For 8 tellurium vacancies in crystals that contain tellurium, the following table gives the defect formation energy, outward shift of the neighbours and maximum shift of a host atom as calculated with PET-OMAD-S in UPET.

```
crystal      crystal structure                                              defect  defect formation energy (eV)  mean outward shift of neighbours (Å)  max. shift of a host atom (Å)
Ga2GeTe4                     –  Te vacancy (next to 6 Ga), sheet, cell of 27 atoms                         0.613                                 0.194                           0.33
AgAuTe4                   P2/c          Te vacancy (4-fold site), cell of 23 atoms                         0.961                                 0.083                           0.30
TiZnTe4                   P2/m          Te vacancy (4-fold site), cell of 23 atoms                         0.970                                 0.317                           0.59
GeSb2Te2Se2                  –   Te vacancy (3-fold site), sheet, cell of 27 atoms                         1.127                                -0.128                           0.19
NbTe2                     C2/m          Te vacancy (site 2 of 3), cell of 26 atoms                         1.190                                 0.175                           0.29
AuPd2Te6                 P-31m                        Te vacancy, cell of 26 atoms                         1.265                                 0.062                           0.74
PtTe2                CdI2 type                        Te vacancy, cell of 26 atoms                         2.028                                 0.147                           0.15
MgZnCdTe3                 P3m1         Te vacancy (next to 4 Mg), cell of 47 atoms                         3.281                                -0.353                           0.62
```

For these crystals, the maximum shift of a host atom and the outward shift of the neighbours appear to vary independently of each other. Looking down the maximum shift of a host atom column, the largest value belongs to the Te vacancy in AuPd2Te6 (0.74 Å) and the smallest to the Te vacancy in PtTe2 (0.15 Å). The defects are neutral, and their energies are given for atoms exchanged with the pure elements.